We calculated formation energy, density and mean nearest-neighbour distance for 8 crystals that contain copper with r2SCAN, running VASP. The values follow.

```
crystal	formation energy (eV/atom)	density (g/cm³)	mean nearest-neighbour distance (Å)
CuAg6Pt7 (Amm2)	-0.0405	15.58	2.755
TaCu (CsCl type)	0.1983	13.63	2.684
Ti2Nb2Cu5Ag (P4mm)	0.0467	8.04	2.631
TlCu7O4 (C2/m)	-0.5219	6.80	1.901
Cs2CuPbBr6 (Fm-3m)	-1.3967	5.02	2.894
Al4NiCu (C2/m)	-0.2136	4.68	2.597
BeCu2S2 (I4/mmm)	0.2392	4.60	2.478
CuS2 (Pa-3)	-0.2104	4.38	2.159
```

At the ends of the formation energy range stand Cs2CuPbBr6, with -1.3967 eV/atom, and BeCu2S2, with 0.2392 eV/atom. Knowing the density of a crystal here says little about its formation energy.